For 10 crystals of space group Fm-3m that contain oxygen, the lattice parameter a, longitudinal speed of sound and shear modulus given here were computed with PBEsol, using Quantum ESPRESSO 7.5.

<table>
<tr><th>crystal</th><th>a (Å)</th><th>longitudinal speed of sound (km/s)</th><th>shear modulus (GPa)</th></tr>
<tr><td>Ba6GeO8</td><td>10.6209</td><td>4.895</td><td>40.0</td></tr>
<tr><td>BaSrZr2O6</td><td>8.3173</td><td>7.106</td><td>96.8</td></tr>
<tr><td>Ba2ScNbO6</td><td>8.1993</td><td>6.904</td><td>98.7</td></tr>
<tr><td>Ba2NaBrO6</td><td>8.1863</td><td>5.278</td><td>52.5</td></tr>
<tr><td>BaNb2PbO6</td><td>8.1186</td><td>6.000</td><td>66.3</td></tr>
<tr><td>Ba2LiBrO6</td><td>8.0399</td><td>5.139</td><td>47.7</td></tr>
<tr><td>Ba2NiWO6</td><td>8.0239</td><td>5.660</td><td>75.8</td></tr>
<tr><td>Ba2TiMnO6</td><td>7.8521</td><td>7.189</td><td>116.0</td></tr>
<tr><td>SrGe2PbO6</td><td>7.6491</td><td>6.526</td><td>118.8</td></tr>
<tr><td>Sr2VAlO6</td><td>7.5701</td><td>8.042</td><td>119.6</td></tr>
</table>

Crystals with a higher shear modulus tend to have a smaller lattice parameter a, though the trend is not strict. Among the crystals that break the pattern are BaSrZr2O6 and Ba2LiBrO6, where a higher shear modulus for BaSrZr2O6 (96.8 GPa against 47.7 GPa) goes with a larger lattice parameter a (8.3173 Å against 8.0399 Å). The largest lattice parameter a in the set belongs to Ba6GeO8 (10.6209 Å), and the smallest belongs to Sr2VAlO6 (7.5701 Å).